## Crystals of space group C2/m: band gaps

For 11 crystals of space group C2/m, the table gives the band gaps. These are calculated values, obtained with PBEsol in Quantum ESPRESSO. Before these calculations, the structures were relaxed with a different method, PBE. The mean atomic mass column is read off the formula of each crystal and was not calculated.

```
crystal,mean atomic mass (u),band gap (eV)
Ba4ScNbSe8,94.2,0.000
Mg3Sn2PbSe6,82.6,0.482
TaNO,70.3,2.180
MnFe2Co,56.4,0.000
Nb4SiCN2,55.0,0.000
ScInO3,41.6,2.651
YSc2N3,36.8,0.000
ScGaO3,32.5,3.245
Zn2P2O7,27.7,3.499
Mg3ZnO4,25.3,3.005
ScAlO3,24.0,3.985
```

The series ScAlO3 3.985 eV, ScGaO3 3.245 eV, ScInO3 2.651 eV differs in one element only, taken from successive rows of one group. The band gap falls at every step. The band gap and the mean atomic mass tend to move in opposite directions: crystals with a larger band gap usually have a lower mean atomic mass. TaNO and YSc2N3 go against this. Although TaNO has the larger band gap of the two (2.180 eV and 0.000 eV), its mean atomic mass of 70.3 u is higher than the 36.8 u of YSc2N3. Mg3Sn2PbSe6 and Nb4SiCN2 also go against the tendency. Although Mg3Sn2PbSe6 has the larger band gap (0.482 eV compared with 0.000 eV), its mean atomic mass (82.6 u) is higher than that of Nb4SiCN2 (55.0 u). Splitting the table in two, we find a mean band gap of 3.094 eV for the 6 crystals that contain oxygen and of 0.096 eV for the rest. With PBEsol, calculated band gaps usually come out smaller than the measured values.